The table lists density, mean nearest-neighbour distance and minimum direct gap for 13 crystals that contain antimony. All values were calculated with r2SCAN in VASP.

```
crystal     structure  density (g/cm³)  mean nearest-neighbour distance (Å)  minimum direct gap (eV)
Hf2Sb2O7        Fd-3m             8.09                                2.123                     2.57
TaBi2SbO8        P2/c             7.43                                1.952                     3.15
K2TaSbO6       P4/mmm             6.28                                2.150                     2.06
Ca2AuSb       Heusler             6.28                                3.247                     0.52
CuSbSe2          Pnma             5.94                                2.451                     0.77
LiCdSb         P6_3mc             5.43                                2.877                     0.52
ZnAgSbO4          I-4             5.26                                1.969                     0.94
In4SbAsP2        Pmm2             5.21                                2.627                     0.16
CaMn2Sb2        P-3m1             4.94                                2.822                     1.19
V2SbAsO8           P1             4.91                                1.779                     1.60
NaSbS2           C2/m             3.73                                2.580                     0.56
Al5GaSb2P4         Cm             3.42                                2.417                     0.99
Al5SbAs2P2       Imm2             3.37                                2.447                     1.35
```

TaBi2SbO8 has the largest minimum direct gap in the table: 3.15 eV. In4SbAsP2 has the smallest: 0.16 eV. The trend is negative. A larger minimum direct gap usually comes with a smaller mean nearest-neighbour distance. The trend fails for CaMn2Sb2 and CuSbSe2. By minimum direct gap, CaMn2Sb2 is ahead: 1.19 eV against 0.77 eV. By mean nearest-neighbour distance, the result is larger for CaMn2Sb2: 2.822 Å against 2.451 Å. Split the table by whether the crystals contain oxygen. The 5 that do average 2.06 eV in minimum direct gap. The rest average 0.76 eV. These calculations do not show whether all of these crystals can be made. Some exist only on paper.